## Computed volume per atom and density of states near the Fermi level for crystals of three elements

For 12 crystals of three elements, the table gives the volume per atom and density of states near the Fermi level as calculated with PBEsol in VASP.

<table>
<tr><th>crystal</th><th>structure</th><th>volume per atom (Å³)</th><th>DOS within 0.2 eV of the Fermi level (states/eV per atom)</th></tr>
<tr><td>Na2IN</td><td>P-6m2</td><td>23.95</td><td>0.3</td></tr>
<tr><td>Li2TaSe2</td><td>P-4m2</td><td>19.82</td><td>0.8</td></tr>
<tr><td>Ta6AgAu</td><td>Pm-3</td><td>17.35</td><td>1.4</td></tr>
<tr><td>CaPd2P2</td><td>I4/mmm</td><td>16.30</td><td>0.4</td></tr>
<tr><td>PdPt2Si</td><td>P2_1/m</td><td>15.76</td><td>0.4</td></tr>
<tr><td>HfReSi</td><td>P-62m</td><td>15.45</td><td>0.3</td></tr>
<tr><td>Mn3Ge2Sn</td><td>P6/mmm</td><td>15.41</td><td>0.5</td></tr>
<tr><td>Fe2SeO</td><td>R-3m</td><td>12.32</td><td>0.9</td></tr>
<tr><td>Mn5Ir2Mo</td><td>Amm2</td><td>11.97</td><td>1.1</td></tr>
<tr><td>ZrTiC2</td><td>C2/m</td><td>11.38</td><td>0.2</td></tr>
<tr><td>CoNiCu</td><td>P3m1</td><td>10.68</td><td>1.1</td></tr>
<tr><td>TiVN2</td><td>C2/m</td><td>8.93</td><td>0.4</td></tr>
</table>

Of all entries, Na2IN has the largest volume per atom and TiVN2 the smallest volume per atom, with 23.95 Å³ and 8.93 Å³. For these crystals, density of states near the Fermi level and volume per atom are not clearly related.